**Table of maximum atomic spin moment and maximum shift of a host atom for caesium vacancies**

The table lists the maximum atomic spin moment and maximum shift of a host atom of 6 caesium vacancies, calculated with PBE in GPAW 26.7.0.

```
crystal    crystal structure                                       defect  max. spin moment of an atom (μB)  max. shift of a host atom (Å)
Cs2HfI6                Fm-3m                 Cs vacancy, cell of 35 atoms                              0.02                          0.039
CsKTeCl6               F-43m                 Cs vacancy, cell of 35 atoms                              0.03                          0.045
CsRbZrCl6              F-43m                 Cs vacancy, cell of 35 atoms                              0.02                          0.051
Cs3SbAsI9               P3m1   Cs vacancy (site 2 of 3), cell of 27 atoms                              0.06                          0.143
Cs2Na2TeS               P4mm  Cs vacancy (14-fold site), cell of 23 atoms                              0.08                          0.256
CsHF2                 I4/mcm                 Cs vacancy, cell of 31 atoms                              0.05                          0.377
```

In general, the maximum atomic spin moment is larger where the maximum shift of a host atom is larger. The Cs vacancy in CsRbZrCl6 has a larger maximum shift of a host atom than the Cs vacancy in CsKTeCl6, 0.051 Å against 0.045 Å. Its maximum atomic spin moment is nevertheless smaller, 0.02 μB against 0.03 μB. The largest maximum shift of a host atom in the table belongs to the Cs vacancy in CsHF2, at 0.377 Å, and the smallest to the Cs vacancy in Cs2HfI6, at 0.039 Å.